Below you'll find 6 nitrogen-doped crystals that contain oxygen with their maximum atomic spin moment and gap between filled and empty levels. These are calculated values. The method was RPBE, run in SIESTA. The geometries come from an earlier relaxation with PBEsol. That is not the method behind the values here.

| crystal | crystal structure | defect | max. spin moment of an atom (μB) | gap between filled and empty levels (eV) |
|---|---|---|---|---|
| ZnO | P4_2/mnm | N-doped, cell of 32 atoms | 0.38 | 0.0 |
| ZrTiO4 | Pmc2_1 | N-doped, cell of 24 atoms | 0.73 | 0.5 |
| ZrHf2TiO8 | C222 | N-doped, cell of 48 atoms | 0.68 | 0.7 |
| TiSiGeSnO8 | Imm2 | N-doped, cell of 36 atoms | 0.84 | 1.2 |
| ZrO2 | P4_2/nmc | N-doped, cell of 24 atoms | 0.54 | 0.3 |
| Ca3SiO5 | R3m | N-doped, cell of 27 atoms | 0.63 | 0.0 |

Crystals with a larger gap between filled and empty levels mostly have a larger maximum atomic spin moment as well. It is a tendency, not a strict rule. Compare N-doped ZrHf2TiO8 with N-doped ZrTiO4. N-doped ZrHf2TiO8 has the larger gap between filled and empty levels of the two, 0.7 eV against 0.5 eV. Its maximum atomic spin moment is still smaller, 0.68 μB against 0.73 μB.